For 6 crystals with the Heusler structure that contain platinum, the density, Fermi velocity and minimum optical phonon frequency were calculated with PBE in CP2K 2026.2 and collected in the table below.

```
crystal,density (g/cm³),mean Fermi velocity (×10⁵ m/s),min. optical phonon at Γ (cm⁻¹)
LiIn2Pt,9.82,10.94,102.2
LiCd2Pt,10.01,10.13,116.3
PtWGe2,14.00,6.43,122.1
LiGa2Pt,9.55,10.71,125.8
Co2PtGe,12.17,2.66,140.7
Ti2NbPt,9.87,2.74,161.2
```

Where the minimum optical phonon frequency was higher, the Fermi velocity was mostly lower. Not every pair followed it. LiGa2Pt had a higher minimum optical phonon frequency than LiCd2Pt (125.8 cm⁻¹ against 116.3 cm⁻¹), but a Fermi velocity of 10.71 ×10⁵ m/s, which was higher than the 10.13 ×10⁵ m/s of LiCd2Pt. Of all entries, LiIn2Pt had the highest Fermi velocity, at 10.94 ×10⁵ m/s, and Co2PtGe the lowest, at 2.66 ×10⁵ m/s. Averaged over the 3 crystals that contain lithium, the Fermi velocity was 10.59 ×10⁵ m/s. For the remaining crystals the mean was 3.94 ×10⁵ m/s. With PBE, volumes usually came out slightly above measured values, and densities slightly below.